Computed net spin moment per atom outside the frozen 4f shells and volume per atom for crystals that contain oxygen

This table gives calculated net spin moment per atom outside the frozen 4f shells and volume per atom for 7 crystals that contain oxygen. The calculations used PBE+U and were run in VASP. The mean atomic mass is not a calculated result. It follows from the formula. These calculations do not show whether all of these crystals can be made. Some of them exist only on paper.

```
crystal       structure  net moment per atom, without frozen 4f (μB)  mean atomic mass (u)  volume per atom (Å³)
EuDy2O4            Pnma                                          1.0                    77                 14.89
TmCoO3             Pnma                                          0.0                    55                 10.20
KErMnO4          P4/nmm                                          0.4                    46                 13.07
Sr2Nd2Mn3O10     I4/mmm                                          0.6                    46                 12.51
CaHoV2O6             Pc                                          0.3                    40                 11.40
Sr3NdV4O12           Cm                                          0.1                    40                 12.02
CaPrCr2O6        Pmn2_1                                          0.5                    38                 11.55
```

- The largest net spin moment per atom outside the frozen 4f shells belongs to EuDy2O4 (1.0 μB), the smallest net spin moment per atom outside the frozen 4f shells to TmCoO3 (0.0 μB).
- As a rule, a larger net spin moment per atom outside the frozen 4f shells comes with a larger volume per atom here, with some exceptions.
- The tendency does not hold for Sr2Nd2Mn3O10 and KErMnO4. With 0.6 μB, Sr2Nd2Mn3O10 has a larger net spin moment per atom outside the frozen 4f shells than KErMnO4 (0.4 μB), while its volume per atom, 12.51 Å³, is smaller than that of KErMnO4 (13.07 Å³).